### Maximum atomic spin moment and volume per atom across a set of crystals of space group Pm-3m

Each row of the table is one of 10 crystals of space group Pm-3m, and the columns give the maximum atomic spin moment and volume per atom. These values were obtained by calculation with PBEsol in GPAW 26.7.0.

| crystal | max. spin moment of an atom (μB) | volume per atom (Å³) |
|---|---|---|
| Co3InN | 0.88 | 10.966 |
| Mn3GeC | 0.95 | 10.581 |
| CoNi3W8 | 0.96 | 15.574 |
| Mn3InN | 1.09 | 11.270 |
| GaFe3C | 1.10 | 10.420 |
| InFe3C | 1.17 | 11.192 |
| CoNi3Cu8 | 1.40 | 13.184 |
| Mn15Co | 1.69 | 10.801 |
| AlFe3Si | 1.75 | 14.260 |
| Fe15Co | 2.22 | 10.998 |

- If you look for a link between maximum atomic spin moment and volume per atom here, you will not find a clear one.
- For Mn3GeC, the maximum atomic spin moment is 0.95 μB and the volume per atom is 10.581 Å³. For CoNi3W8, the maximum atomic spin moment is 0.96 μB, close to that of Mn3GeC, but the volume per atom is 15.574 Å³.
- Of all the crystals listed, CoNi3W8 has the largest volume per atom and GaFe3C the smallest volume per atom, with 15.574 Å³ and 10.420 Å³.